We consider 7 crystals of space group Pmc2_1. Their Young's modulus and Debye temperature, given in the table, are results of SevenNet-l3i5 calculations carried out in SevenNet.

| crystal | Young's modulus (GPa) | elastic Debye temperature (K) |
|---|---|---|
| ZrTi3Si4 | 203.8 | 553 |
| Mg3NiSi2O8 | 177.6 | 674 |
| Ni3IrSi4 | 136.0 | 363 |
| Ni3PdSi4 | 123.2 | 381 |
| YGaN2 | 89.5 | 340 |
| SrMgC2O6 | 62.4 | 392 |
| Pt4SiGe | 45.7 | 136 |

The highest Young's modulus in the table belongs to ZrTi3Si4 (203.8 GPa), the lowest to Pt4SiGe (45.7 GPa). In most cases, the crystals whose Debye temperature is higher are also those whose Young's modulus is higher. The tendency does not hold in every case. Compare SrMgC2O6 and Ni3IrSi4: the former has the higher Debye temperature (392 K against 363 K), but its Young's modulus is lower (62.4 GPa against 136.0 GPa).